The table below collects the distance to the site's neighbours, maximum gap near the Fermi level and change in volume per atom of 14 point defects in crystals that contain gallium, all of which were calculated at the PBE level with VASP.

| crystal | crystal structure | defect | mean distance to neighbours (Å) | max. gap near the Fermi level (eV) | change in volume (%) |
|---|---|---|---|---|---|
| Al5GaAs6 | Cm | 10% Pb | 2.785 | 0.3 | 3.369 |
| Ga3In3AsP5 | Cm | 11.1% Zn | 2.436 | 0.5 | -1.596 |
| Ga2AsP | R3m | 14.3% Te | 2.705 | 0.6 | 3.088 |
| MgGaInO4 | R3m | Sb-doped, cell of 28 atoms | 2.187 | 0.7 | 5.450 |
| AlGaIn2P4 | R3m | Zn-doped, cell of 32 atoms | 2.418 | 0.8 | -0.268 |
| AlGa5N6 | P3m1 | As-doped, cell of 36 atoms | 2.303 | 1.1 | 4.411 |
| Sc3GaN4 | Pmm2 | Cd-doped, cell of 32 atoms | 2.340 | 1.3 | 1.858 |
| Al4GaN5 | R3m | 20% O | 1.953 | 1.4 | 1.753 |
| Ga3AlN4 | Pm | 16.7% Sn | 2.133 | 1.4 | 6.144 |
| Al2GaInN4 | R3m | Sc-doped, cell of 32 atoms | 2.062 | 1.6 | -0.851 |
| GaN | wurtzite | 12.5% Zn | 2.021 | 1.6 | 0.589 |
| Al2GaN3 | Cm | P-doped, cell of 36 atoms | 2.223 | 2.3 | 4.127 |
| ScAl2GaN4 | Pm | 6.25% O, +1.6% biaxial strain in the (001) plane | 2.050 | 2.5 | 0.149 |
| BaLaGaO4 | P2_12_12_1 | Cd-doped, cell of 28 atoms | 2.166 | 3.1 | 1.628 |

Taken together, the entries show the maximum gap near the Fermi level falling as the distance to the site's neighbours grows in most cases, so that a larger distance to the site's neighbours mostly goes with a smaller maximum gap near the Fermi level. A counterexample is provided by Cd-doped BaLaGaO4, whose distance to the site's neighbours is larger than that of Al4GaN5 with 20% O (2.166 Å against 1.953 Å) while its maximum gap near the Fermi level is larger (3.1 eV against 1.4 eV). At one end of the range of distances to the site's neighbours stands Al5GaAs6 with 10% Pb with 2.785 Å, at the other Al4GaN5 with 20% O with 1.953 Å.